We calculated the gap between filled and empty levels and change in volume per atom of 13 point defects in crystals that contain silicon with HSE06, using the unnamed plane-wave code. The table collects the results.

```
crystal     crystal structure                      defect  gap between filled and empty levels (eV)  change in volume (%)
In2Si2O7                 C2/m  Sb-doped, cell of 55 atoms                                      3.29                   0.8
CdSiSnO5                 C2/c  Ga-doped, cell of 32 atoms                                      1.39                   1.8
Cu2HgSiTe4              I-42m  Sb-doped, cell of 40 atoms                                      0.00                   2.1
SiO2                    I-42d  Bi-doped, cell of 48 atoms                                      1.68                   2.9
Mg2SiO4                 P-3m1  Bi-doped, cell of 42 atoms                                      1.61                   3.8
SiSn6O8                 F-43m                    16.7% Ge                                      2.38                  −2.2
Si2N2O                 Cmc2_1  Mo-doped, cell of 60 atoms                                      3.06                   1.5
WSi2                   P6_222                    16.7% Sn                                      0.17                   7.8
CdSiP2                  I-42d                      10% Zn                                      2.02                  −1.0
ZnSiN2                 Pna2_1  Sb-doped, cell of 32 atoms                                      0.86                   4.0
Sr3SiO                   Pnma   S-doped, cell of 40 atoms                                      1.02                   4.2
SiS2                    I-42d  Sn-doped, cell of 48 atoms                                      3.95                   1.8
HfSiO4               I4_1/amd  Pd-doped, cell of 48 atoms                                      2.76                   1.9
```

The change in volume per atom ranges from −2.2 % for SiSn6O8 with 16.7% Ge up to 7.8 % for WSi2 with 16.7% Sn. Crystals with a larger change in volume per atom mostly have a smaller gap between filled and empty levels. Compare Sn-doped SiS2 and SiSn6O8 with 16.7% Ge. The change in volume per atom of Sn-doped SiS2 is larger, 1.8 % against −2.2 %, but its gap between filled and empty levels is larger: 3.95 eV against 2.38 eV. Compare S-doped Sr3SiO with Sb-doped Cu2HgSiTe4 as well. The change in volume per atom is larger for S-doped Sr3SiO (4.2 %) than for Sb-doped Cu2HgSiTe4 (2.1 %), and still the gap between filled and empty levels of S-doped Sr3SiO is larger: 1.02 eV against 0.00 eV.